revPBE calculations in SIESTA 5.4.2 gave the minimum direct gaps listed here for 9 crystals that contain indium. Each structure was first relaxed with PBEsol. The column of mean atomic mass is taken from the formula alone.

| crystal | structure | mean atomic mass (u) | minimum direct gap (eV) |
|---|---|---|---|
| AlGa4InN6 | Cm | 42.06 | 1.73 |
| ZnIn2Se4 | Aem2 | 87.27 | 1.12 |
| ScGa4InN6 | Cm | 43.56 | 1.79 |
| AlIn2N3 | Cm | 49.77 | 0.73 |
| Al7InN8 | P3m1 | 25.98 | 1.64 |
| Y2Sc2InN5 | Cm | 45.26 | 1.49 |
| AlIn2N3 | P-3m1 | 49.77 | 1.27 |
| AlIn3Sb4 | R3m | 107.31 | 0.21 |
| InGaZnO4 | R3m | 44.85 | 1.47 |

Broadly, mean atomic mass and minimum direct gap run opposite, so a higher mean atomic mass usually means a smaller minimum direct gap. ScGa4InN6 goes against this: its mean atomic mass is higher than that of Al7InN8 (43.56 u against 25.98 u), yet its minimum direct gap is larger (1.79 eV against 1.64 eV). For the 3 crystals that contain gallium, the minimum direct gap averages 1.66 eV. For the others it averages 1.08 eV. Of all entries, ScGa4InN6 has the largest minimum direct gap, at 1.79 eV, while AlIn3Sb4 has the smallest, at 0.21 eV.